# Computed density of states near the Fermi level and mean nearest-neighbour distance in crystals that contain sulfur

This table summarizes calculated values of density of states near the Fermi level and mean nearest-neighbour distance for 7 crystals that contain sulfur. Each value comes from rev-vdW-DF2, as implemented in VASP.

```
crystal             DOS within 0.2 eV of the Fermi level (states/eV per atom)  mean nearest-neighbour distance (Å)
WSnS4 (Cm)                                                               0.35                                2.446
TiMo2Se4S2 (P-3m1)                                                       0.37                                2.510
CrPtTeS (R3m)                                                            0.50                                2.353
TiWS4 (Cm)                                                               0.57                                2.412
VS2 (R3m)                                                                0.83                                2.342
Li2SnPbS5 (P3m1)                                                         0.27                                2.580
ReWS4 (Cm)                                                               0.45                                2.400
```

The density of states near the Fermi level and the mean nearest-neighbour distance broadly move in opposite directions: where the density of states near the Fermi level is higher, the mean nearest-neighbour distance is usually smaller. Among the departures from this tendency is TiMo2Se4S2. Its density of states near the Fermi level of 0.37 states/eV per atom exceeds the 0.35 states/eV per atom of WSnS4, whereas its mean nearest-neighbour distance (2.510 Å) is larger than the 2.446 Å found for WSnS4. Among these crystals, Li2SnPbS5 has the largest mean nearest-neighbour distance, at 2.580 Å, while VS2 has the smallest, at 2.342 Å.